# Crystals of space group P6_3/mcm that contain silicon: lattice parameter c, mean nearest-neighbour distance and formation energy

The 8 crystals of space group P6_3/mcm that contain silicon in the table are listed with their lattice parameter c, mean nearest-neighbour distance and formation energy. These were obtained from calculations with PET-MAD-S 1.6 in UPET.

```
crystal,c (Å),mean nearest-neighbour distance (Å),formation energy (eV/atom)
Ta5Si3,5.2067,2.5973,-0.55
Nb5Si3,5.2199,2.6065,-0.63
Y5Si3B,6.4287,2.8297,-0.65
Y5Si3C,6.4888,2.7855,-0.75
Y5Si3H,6.3196,2.8155,-0.81
Ti3V2Si3,4.9563,2.5268,-0.81
Ti5Si3,5.1371,2.5630,-0.81
Zr5Si3,5.5897,2.7519,-0.88
```

The mean nearest-neighbour distance and the lattice parameter c tend to rise together. Y5Si3B and Y5Si3C run against this tendency. Y5Si3B has the larger mean nearest-neighbour distance, 2.8297 Å against 2.7855 Å, but its lattice parameter c, 6.4287 Å, is smaller than the 6.4888 Å of Y5Si3C.